## Computed density of states near the Fermi level and maximum zone-centre phonon frequency without LO shift of crystals that contain tin

The data cover 12 crystals that contain tin. Their density of states near the Fermi level and maximum zone-centre phonon frequency without LO shift were computed in SIESTA 5.4.2 at the LDA level.

```
crystal   structure  DOS within 0.2 eV of the Fermi level (states/eV per atom)  max. phonon at Γ, no LO shift (cm⁻¹)
TiSnH6        Fm-3m                                                       0.90                                1673.9
GeSn           C2/m                                                       0.43                                 167.8
WSnTe4        P-6m2                                                       0.39                                 232.2
InAuSn2      P4/mmm                                                       0.38                                 137.0
TiSnSe4        P2/m                                                       0.31                                 275.7
MgSn           R-3m                                                       0.30                                 251.2
Zn3CuSn2       Pmm2                                                       0.30                                 248.8
Au5Sn           R32                                                       0.26                                 164.1
TiSnS4         C2/m                                                       0.22                                 352.6
GeSn3Pb4         P2                                                       0.18                                 194.1
Ge2Sn3C       I-4m2                                                       0.14                                 452.0
AgSnN        P6_3mc                                                       0.05                                 470.2
```

Among these crystals, the maximum zone-centre phonon frequency without LO shift is highest for TiSnH6 (1673.9 cm⁻¹). It is lowest for InAuSn2 (137.0 cm⁻¹). These data show no clear dependence of the density of states near the Fermi level on the maximum zone-centre phonon frequency without LO shift.